# Computed mean nearest-neighbour distance and density of crystals that contain cobalt

Listed here are 13 crystals that contain cobalt with their mean nearest-neighbour distance and density. These are calculated values, obtained with LDA in SIESTA, not measurements. The mean atomic mass is given from the formula of each crystal. No calculation of the structure enters it.

| crystal | structure | mean atomic mass (u) | mean nearest-neighbour distance (Å) | density (g/cm³) |
|---|---|---|---|---|
| CoWP | Pnma | 91.25 | 2.227 | 13.0 |
| Co2RuSi6 | Immm | 43.05 | 2.309 | 5.5 |
| CoNiOsSi6 | Imm2 | 52.93 | 2.313 | 6.6 |
| Zr2HfCo6Si6 | C2/m | 58.87 | 2.329 | 7.6 |
| LiCo2Ge | Heusler | 49.36 | 2.376 | 7.9 |
| Al4CoIr | P4/mmm | 59.85 | 2.452 | 6.5 |
| Co3Ni3W2 | Amm2 | 90.07 | 2.458 | 13.5 |
| V13Co3 | P4/mmm | 52.44 | 2.490 | 7.3 |
| Ga2CoRu | Heusler | 74.86 | 2.516 | 10.1 |
| CoCuTe4 | P2_1/c | 105.48 | 2.544 | 8.3 |
| TaCo2Ir | P4/mmm | 122.76 | 2.589 | 16.5 |
| CoNiW2 | Pmmm | 121.33 | 2.599 | 16.0 |
| In4CoAg6Au | Cm | 113.53 | 2.789 | 11.0 |

Among these crystals the density is highest for TaCo2Ir and lowest for Co2RuSi6, with values of 16.5 g/cm³ and 5.5 g/cm³. Broadly, the mean atomic mass follows the density: a higher density mostly goes with a higher mean atomic mass. LiCo2Ge and Al4CoIr show an exception. The density is higher for LiCo2Ge (7.9 g/cm³, against 6.5 g/cm³ for Al4CoIr), yet the mean atomic mass of LiCo2Ge is lower: 49.36 u against 59.85 u. Al4CoIr is less dense than LiCo2Ge even though its atoms are heavier. The reason is that they take up more room, 15.406 Å³ per atom against 10.326 Å³, and density is the mean atomic mass divided by the volume per atom.

Calculated volumes at the LDA level are usually slightly below measured values, and the densities therefore slightly above.